Listed are 10 crystals of two elements and their density of states near the Fermi level, volume per atom and density. The calculations used PBEsol and were carried out in GPAW 26.7.0.

| crystal | DOS within 0.2 eV of the Fermi level (states/eV per atom) | volume per atom (Å³) | density (g/cm³) |
|---|---|---|---|
| V4C (Pm-3m) | 1.2 | 12.21 | 5.87 |
| IrRu (C2/m) | 0.9 | 13.66 | 17.82 |
| GaAs (NiAs type) | 0.4 | 18.99 | 6.32 |
| FeSn2 (I4/mcm) | 0.5 | 18.12 | 8.96 |
| CoN (zinc blende) | 0.7 | 9.35 | 6.48 |
| RhRu5 (C2/m) | 1.0 | 13.39 | 12.57 |
| Nb3Al (R-3m) | 0.8 | 16.99 | 7.47 |
| ZnGa4 (P4/nbm) | 0.4 | 17.85 | 6.41 |
| CoO (rock salt) | 1.9 | 9.12 | 6.82 |
| Au7Pd (Cmmm) | 0.3 | 16.92 | 18.22 |

The volume per atom ranges from 9.12 Å³ for CoO to 18.99 Å³ for GaAs. There is a broad trend in the table. A higher density of states near the Fermi level tends to go with a smaller volume per atom, though not in every case. Not every crystal fits. FeSn2 has the higher density of states near the Fermi level (0.5 states/eV per atom, against 0.3 states/eV per atom for Au7Pd) but the larger volume per atom (18.12 Å³, against 16.92 Å³). The tendency also fails for IrRu and CoN. With 0.9 states/eV per atom against 0.7 states/eV per atom, IrRu has the higher density of states near the Fermi level, but its volume per atom is larger: 13.66 Å³ compared with 9.35 Å³ for CoN.